## Computed maximum shift of a host atom and outward shift of the neighbours of silicon vacancies

I ran PBE calculations in the unnamed plane-wave code for 11 silicon vacancies, and the table collects the resulting maximum shift of a host atom and outward shift of the neighbours.

```
crystal   crystal structure                                                                             defect  max. shift of a host atom (Å)  mean outward shift of neighbours (Å)
Si7Ge4Sn                 Cm                                         Si vacancy (site 3 of 7), cell of 23 atoms                          0.742                                  0.14
Si2SnC                  R3m                                         Si vacancy (next to 1 C), cell of 27 atoms                          0.513                                 -0.15
LiRh2Si2             P4/mbm                                                       Si vacancy, cell of 29 atoms                          0.483                                 -0.08
Si4SnC5                 R3m                                         Si vacancy (site 1 of 4), cell of 29 atoms                          0.410                                  0.25
CoNiSi4                Imma                               Si vacancy (next to 1 Co and 3 Ni), cell of 23 atoms                          0.069                                  0.02
Si                     Cmcm                                         Si vacancy (site 3 of 3), cell of 35 atoms                          0.493                                 -0.13
ZrCuSi2              P4/nmm  Si vacancy (4-fold site), −1% biaxial strain in the (001) plane, cell of 31 atoms                          0.077                                 -0.08
SiGe                   P2_1                                         Si vacancy (site 7 of 8), cell of 31 atoms                          0.428                                 -0.22
SiGe3                  R-3m                                                       Si vacancy, cell of 71 atoms                          0.389                                 -0.23
PdPtSi                P-62m                               Si vacancy (next to 6 Pd and 3 Pt), cell of 26 atoms                          0.154                                  0.01
W2SiC              P6_3/mmc                                                       Si vacancy, cell of 31 atoms                          0.104                                  0.02
```

The Si vacancy in Si4SnC5 has the largest outward shift of the neighbours, at 0.25 Å, while the Si vacancy in SiGe3 has the smallest, at -0.23 Å. I could not see any consistent connection between the outward shifts of the neighbours and the maximum shifts of a host atom in this set. Splitting the table helps here: the 3 crystals that contain tin average 0.08 Å in outward shift of the neighbours, the others -0.09 Å.